## Volume per atom and lattice parameter b of crystals of space group Pm that contain tellurium

Below you'll find 9 crystals of space group Pm that contain tellurium with their volume per atom and lattice parameter b. These are calculated values. The method was LDA, run in CP2K.

| crystal | volume per atom (Å³) | b (Å) |
|---|---|---|
| Ga4Te3Se | 27.961 | 3.97 |
| In4TeSeS2 | 25.274 | 4.08 |
| MgZnCd2Te4 | 31.779 | 4.47 |
| Mo2TeSe2S | 20.235 | 3.29 |
| Al4TeSeS2 | 24.989 | 3.77 |
| Mg4Te2SeS | 28.226 | 4.30 |
| Mg2Hg2Te3Se | 31.836 | 4.50 |
| Cd4TeSe2S | 28.123 | 4.30 |
| Ga4TeSeS2 | 24.578 | 3.79 |

Mg2Hg2Te3Se comes out with the largest volume per atom, 31.836 Å³. At the other end is Mo2TeSe2S, with 20.235 Å³. Crystals with a larger volume per atom mostly have a larger lattice parameter b as well. It is a tendency, not a strict rule. Ga4Te3Se is one case that doesn't fit. Its volume per atom of 27.961 Å³ is larger than the 25.274 Å³ of In4TeSeS2. Its lattice parameter b of 3.97 Å is smaller than the 4.08 Å of In4TeSeS2. Moving one element down its group, we get Al4TeSeS2 24.989 Å³, Ga4TeSeS2 24.578 Å³, In4TeSeS2 25.274 Å³. The volume per atom neither rises nor falls throughout.